Table of formation energy, volume per atom, band gap and density for crystals that contain oxygen

The table below lists the formation energy, volume per atom, band gap and density of 8 crystals that contain oxygen, as calculated with PBE in VASP 6.6.1.

| crystal | structure | formation energy (eV/atom) | volume per atom (Å³) | band gap (eV) | density (g/cm³) |
|---|---|---|---|---|---|
| LaLuAl2O6 | P4/mmm | −3.222 | 10.5 | 3.23 | 7.3 |
| Ba2Sn2SO5 | Pmmm | −1.819 | 16.7 | 0.00 | 6.2 |
| K2ZrB2O6 | R-3m | −2.645 | 13.4 | 3.53 | 3.2 |
| BiFeO3 | Pnma | −1.171 | 12.1 | 0.00 | 8.6 |
| KLaZrTiO6 | P2/m | −3.100 | 13.3 | 2.10 | 5.2 |
| ZnAl2O4 | Pnma | −2.478 | 9.7 | 3.17 | 4.5 |
| Zr4HfC2O3 | R-3m | −1.871 | 12.6 | 0.00 | 8.1 |
| BaTiSi3O9 | P-6c2 | −2.954 | 13.8 | 3.12 | 3.5 |

- The table showed a tendency for the formation energy to be lower in crystals where the band gap was larger.
- One exception was K2ZrB2O6, whose band gap of 3.53 eV was larger than the 2.10 eV of KLaZrTiO6, while its formation energy, −2.645 eV/atom, was higher than that of KLaZrTiO6, −3.100 eV/atom.
- No crystal in the table exceeded BiFeO3 in formation energy (−1.171 eV/atom), and none fell below LaLuAl2O6 (−3.222 eV/atom).